### Point defects in crystals that contain oxygen: change in volume per atom and maximum gap near the Fermi level

The change in volume per atom and maximum gap near the Fermi level given here for 12 point defects in crystals that contain oxygen are computed values. They come from PBEsol calculations carried out with Quantum ESPRESSO 7.5.

```
crystal,crystal structure,defect,change in volume (%),max. gap near the Fermi level (eV)
GaPbBO4,Pnma,"Si-doped, cell of 28 atoms",-5.18,2.532
NaAgH2O2,P2_12_12,"Zn-doped, cell of 36 atoms",-3.73,0.648
BaTiO3,Amm2,5.56% H,-1.23,1.964
SrTiO3,cubic perovskite,"Mg-doped, cell of 40 atoms",-0.83,1.872
HfO2,P4_2/nmc,"12.5% F, −3% biaxial strain in the (001) plane",-0.36,3.472
Cu2O,Pn-3m,3.12% Ge,0.25,0.341
YVO4,I4_1/amd,25% Cd,0.63,3.050
TaNbO5,Pm,5% Cl,0.74,1.948
LiNbO3,R3c,"Zr-doped, cell of 40 atoms",1.22,3.492
TiO2,P3_121,"Cl-doped, cell of 27 atoms",2.23,3.414
HfTiO4,P2_1/m,"Zr-doped, cell of 24 atoms",3.49,3.484
Si2GeO6,C2,25% Al,5.97,4.251
```

Of all crystals listed, Si2GeO6 with 25% Al has the largest change in volume per atom (5.97 %). Si-doped GaPbBO4 has the smallest change in volume per atom (-5.18 %). Crystals with a larger change in volume per atom tend to have a larger maximum gap near the Fermi level. The trend is not strict. Cu2O with 3.12% Ge and Si-doped GaPbBO4 run against this trend. Cu2O with 3.12% Ge has the larger change in volume per atom (0.25 % against -5.18 %). Yet its maximum gap near the Fermi level is smaller, at 0.341 eV against 2.532 eV. Another exception is found for TaNbO5 with 5% Cl and HfO2 with 12.5% F. The change in volume per atom of TaNbO5 with 5% Cl is larger, at 0.74 % compared with -0.36 % for HfO2 with 12.5% F. Yet the maximum gap near the Fermi level of TaNbO5 with 5% Cl is smaller, at 1.948 eV compared with 3.472 eV.